# Maximum shift of a host atom and gap between filled and empty levels in a set of selenium interstitials

The table below lists the maximum shift of a host atom and gap between filled and empty levels of 13 selenium interstitials, all calculated with PBE+D3(BJ) in the unnamed code.

| crystal | crystal structure | defect | max. shift of a host atom (Å) | gap between filled and empty levels (eV) |
|---|---|---|---|---|
| Al6Se5S | Cm | Se interstitial, cell of 37 atoms | 3.01 | 1.281 |
| Ga2TeSe | P-6m2 | Se interstitial, cell of 33 atoms | 2.04 | 0.411 |
| GeSn2Se5S | Cm | Se interstitial, cell of 37 atoms | 2.00 | 0.000 |
| WMo3Se8 | P-6m2 | Se interstitial, cell of 37 atoms | 1.60 | 0.473 |
| W3MoSeS7 | P3m1 | Se interstitial, cell of 49 atoms | 1.49 | 0.139 |
| WMo3Se6S2 | P3m1 | Se interstitial, cell of 37 atoms | 1.41 | 0.163 |
| Bi3Sb3Te5Se4 | Cm | Se interstitial, cell of 31 atoms | 1.22 | 0.181 |
| HfSeS | P3m1 | Se interstitial, +1.5% biaxial strain in the (0001) plane, cell of 28 atoms | 1.18 | 0.814 |
| SiSe2 | Ibam | Se interstitial, cell of 49 atoms | 1.15 | 1.476 |
| Zr3HfSe7S | P3m1 | Se interstitial, cell of 37 atoms | 1.14 | 0.140 |
| Se | P3_121 | Se interstitial, cell of 28 atoms | 1.14 | 0.394 |
| WMoSe3S | Cm | Se interstitial, cell of 25 atoms | 1.02 | 0.325 |
| GaIn3TeSe3 | P3m1 | Se interstitial, cell of 33 atoms | 0.99 | 0.372 |

The maximum shift of a host atom spans from 0.99 Å for the Se interstitial in GaIn3TeSe3 up to 3.01 Å for the Se interstitial in Al6Se5S. Between the maximum shift of a host atom and the gap between filled and empty levels there is no clear relation in this table. A close match in maximum shift of a host atom does not guarantee one in gap between filled and empty levels. The Se interstitial in SiSe2 and the Se interstitial in Zr3HfSe7S, at 1.15 Å and 1.14 Å, have gaps between filled and empty levels of 1.476 eV and 0.140 eV.